The table below lists the linear thermal expansion coefficient at 300 K, Poisson's ratio, Grüneisen parameter and band gap of 7 crystals that contain sodium, all calculated with PBEsol in VASP 6.6.1.

| crystal | linear thermal expansion at 300 K (×10⁻⁶/K) | Poisson's ratio | Grüneisen parameter at 300 K | band gap (eV) |
|---|---|---|---|---|
| Cs2NaScF6 (Fm-3m) | 30.47 | 0.274 | 1.649 | 7.00 |
| Na4BrCl3 (Pm-3m) | 38.50 | 0.259 | 1.677 | 4.74 |
| Na4I3Br (Pm-3m) | 45.81 | 0.272 | 1.935 | 3.67 |
| NaLiSe (P4/nmm) | 28.69 | 0.236 | 1.424 | 2.45 |
| Na4Mg3ZnAs4 (I-42m) | 22.41 | 0.249 | 1.379 | 0.82 |
| NaPt2 (cubic Laves) | 9.54 | 0.271 | 1.767 | 0.00 |
| NaPb3 (Cu3Au type) | 23.82 | 0.345 | 1.910 | 0.00 |

Crystals with a larger linear thermal expansion coefficient at 300 K tend to have a larger band gap as well. This does not hold for Na4I3Br compared with Cs2NaScF6. With a larger linear thermal expansion coefficient at 300 K, 45.81 ×10⁻⁶/K versus 30.47 ×10⁻⁶/K, Na4I3Br nonetheless has a smaller band gap, 3.67 eV versus 7.00 eV.